**Elemental crystals and their calculated volume per atom and density**

The following table gives volume per atom and density for 13 elemental crystals. The values were obtained from PBEsol+D3 calculations performed with VASP.

```
crystal       volume per atom (Å³)  density (g/cm³)
Cu (fcc)                     10.87              9.7
Pb (fcc)                     29.17             11.8
Cr (Cmcm)                    11.12              7.8
W (bcc)                      15.41             19.8
Ag (fcc)                     15.99             11.2
C (P6_3/mmc)                  5.59              3.6
As (Pm-3m)                   19.21              6.5
Ni (fcc)                     10.08              9.7
Al (fcc)                     15.90              2.8
Ag (bcc)                     16.27             11.0
Zr (bcc)                     20.88              7.3
Os (hcp)                     13.68             23.1
Mg (hcp)                     21.93              1.8
```

Of all entries, the density is highest for Os, at 23.1 g/cm³, and lowest for Mg, at 1.8 g/cm³. Within this set, the density shows no consistent dependence on the volume per atom. The relation used here is that density is the mean atomic mass per atom divided by the volume per atom. A factor of 1.6605 converts u per Å³ to g/cm³.